Here we consider 10 crystals that contain silicon and report their maximum zone-centre phonon frequency without LO shift, elastic constant C13 and density, which were calculated at the PET-OMat-S level with UPET 0.3.1.

```
crystal     structure  max. phonon at Γ, no LO shift (cm⁻¹)  C13 (GPa)  density (g/cm³)
VPtSi           P-62m                                 410.5     131.51           10.466
Ru4SiGe           P-6                                 438.5     165.06            9.887
WSi2           I4/mmm                                 433.7     102.63            9.716
TaVSiC            R3m                                 669.6     158.39            8.754
Ta2Nb2WSi5       R-3m                                 382.2     139.08            8.555
GaFe6Si          R-3m                                 337.6      76.66            7.907
Ti5TaSi2C4      P-3m1                                 666.4     116.53            5.911
Ti2PdSi2       P4/mbm                                 470.9     103.44            5.762
Si9Pb             R3m                                 489.9      39.65            3.456
Na2Al2SiSb       P4mm                                 310.4      17.05            2.867
```

Crystals with a higher elastic constant C13 tend to have a higher density as well. An example of an exception is provided by TaVSiC and VPtSi. The elastic constant C13 is higher for TaVSiC (158.39 GPa) than for VPtSi (131.51 GPa), but the density is lower for TaVSiC, at 8.754 g/cm³ against 10.466 g/cm³. The crystals WSi2 and Ti2PdSi2 have nearly the same elastic constant C13, 102.63 GPa and 103.44 GPa, yet their densities differ clearly, at 9.716 g/cm³ and 5.762 g/cm³. The highest density in the table belongs to VPtSi (10.466 g/cm³), and the lowest to Na2Al2SiSb (2.867 g/cm³).